The table below lists the band gap and effective hole mass of 10 crystals that contain magnesium. All values were calculated with BLYP+D3 in SIESTA 5.4.2.

\begin{tabular}{lrrr}
\hline
crystal & structure & band gap (eV) & hole mass (mₑ) \\
\hline
NaLaMg4Bi4 & P2/m & 0.560 & 0.177 \\
MgGeAs2 & Pna2\_1 & 0.618 & 0.166 \\
NaLaMg4Sb4 & P2/m & 0.622 & 0.260 \\
NaLaMg4As4 & P2/m & 1.013 & 0.297 \\
NaLaMg4P4 & P2/m & 1.041 & 0.373 \\
Mg3ZnSO3 & Amm2 & 1.143 & 0.547 \\
Mg3ZnS2O2 & Cmmm & 2.071 & 1.354 \\
Mg2Zn2SeS3 & P3m1 & 2.183 & 0.626 \\
Rb2Mg2I3Br3 & P-6m2 & 3.246 & 0.996 \\
CsRbMg2I3Br3 & P-6m2 & 3.322 & 1.010 \\
\hline
\end{tabular}

Crystals with a larger band gap tend to have a larger effective hole mass as well, though the trend has exceptions. Rb2Mg2I3Br3 runs against this trend. Its band gap is larger than that of Mg3ZnS2O2 (3.246 eV against 2.071 eV), yet its effective hole mass is smaller (0.996 mₑ against 1.354 mₑ). The effective hole mass declines steadily through NaLaMg4P4 0.373 mₑ, NaLaMg4As4 0.297 mₑ, NaLaMg4Sb4 0.260 mₑ, NaLaMg4Bi4 0.177 mₑ, where only one element changes, each time to the next one down the same group.

Keep in mind that such calculations say nothing about whether each of these crystals can actually be made. Some are known only from calculations.